Each row holds one of 8 crystals that contain silicon. The columns give the formation energy, volume per atom and density, calculated with MACE-MPA-0 in MACE 0.3.16.

```
crystal	structure	formation energy (eV/atom)	volume per atom (Å³)	density (g/cm³)
MgHgSi2O6	R3	-2.2634	10.19	6.1
ZrSi3Ge5Pb	Imm2	0.1983	24.75	5.0
SiGe2PbTe5	Cm	-0.0445	31.27	6.0
NbSi5C6	P3m1	-0.1689	11.24	3.8
Si2CO6	C222	-2.2179	11.83	2.6
Si7Sn	Pm	0.0644	22.09	3.0
NiPdSi2	Pmc2_1	-0.5215	13.39	6.9
ZrTiV4Si12	P2	-0.4712	13.47	4.7
```

In most cases, the crystal with the larger volume per atom also has the higher formation energy. Some pairs break this pattern. NiPdSi2 and NbSi5C6 form an exception. The volume per atom of NiPdSi2 is 13.39 Å³, against 11.24 Å³ for NbSi5C6. The formation energy of NiPdSi2 is -0.5215 eV/atom, which is lower than the -0.1689 eV/atom of NbSi5C6. The largest volume per atom in the table belongs to SiGe2PbTe5, at 31.27 Å³. The smallest belongs to MgHgSi2O6, at 10.19 Å³.